**Fermi velocity and density of states near the Fermi level across crystals of space group P-6m2 that contain antimony**

Let's look at 7 crystals of space group P-6m2 that contain antimony. We use VASP 6.6.1 with r2SCAN to calculate their Fermi velocity and density of states near the Fermi level, and the table sums them up. The geometry comes from another method: we relax each crystal structure with PBEsol before computing anything else. Unlike the other columns, the mean atomic mass follows from the formula rather than from the calculations.

```
crystal  mean Fermi velocity (×10⁵ m/s)  mean atomic mass (u)  DOS within 0.2 eV of the Fermi level (states/eV per atom)
AgAu2Sb                            8.67                155.89                                                       0.43
Ag3Sb                             10.44                111.34                                                       0.32
Fe2SbTe                            2.77                 90.26                                                       0.89
Cr2SbTe                            4.81                 88.34                                                       0.33
SnSbF                              7.66                 86.49                                                       0.43
Mn2SbAs                            4.84                 76.64                                                       0.49
Co2SbP                             4.81                 67.65                                                       0.61
```

- The table shows a clear tendency. Crystals whose Fermi velocity is higher mostly have a density of states near the Fermi level that is lower.
- Compare AgAu2Sb with Cr2SbTe. With 8.67 ×10⁵ m/s against 4.81 ×10⁵ m/s, AgAu2Sb has the higher Fermi velocity, yet its density of states near the Fermi level of 0.43 states/eV per atom comes out higher than the 0.33 states/eV per atom we find for Cr2SbTe.
- Fe2SbTe has the highest density of states near the Fermi level in the table, 0.89 states/eV per atom, and Ag3Sb has the lowest, 0.32 states/eV per atom.